# Calculated band gap and volume per atom for crystals of space group Fm-3m

The table lists the band gap and volume per atom of 16 crystals of space group Fm-3m, calculated with r2SCAN in the unnamed plane-wave code. Unlike the calculated properties, the mean atomic mass requires nothing beyond the formula.

```
crystal    band gap (eV)  volume per atom (Å³)  mean atomic mass (u)
CaLaTi2O6           0.00                 11.82                 37.07
Rb2PtCl6            2.14                 27.68                 64.30
LiOsSn2O6           0.00                 11.88                 53.06
CaSnF6              6.67                 18.70                 34.10
Nb6AlSnC2           0.00                 16.12                 72.72
YH3                 0.00                  8.57                 22.98
MgGe2TeO6           2.47                 11.78                 39.32
Ca2ZrSnO6           4.55                 13.41                 38.61
MgSn2TeO6           2.65                 12.51                 48.53
MnZn6O8             2.05                 10.17                 38.35
MgPb2TeO6           3.36                 12.73                 66.23
Ca2LiOsO6           0.00                 11.12                 37.33
K2SeBr6             1.88                 32.17                 70.73
Rb2SbCl6            0.00                 29.57                 56.16
Cs2SnBr6            1.82                 36.81                 95.99
NiAu7               0.00                 16.72                179.69
```

As a rule, a higher mean atomic mass goes with a larger volume per atom, though not in every case. Compare LiOsSn2O6 (mean atomic mass 53.06 u, volume per atom 11.88 Å³) with CaSnF6 (mean atomic mass 34.10 u, volume per atom 18.70 Å³). The mean atomic mass is higher for LiOsSn2O6, but the volume per atom is smaller, contrary to the tendency.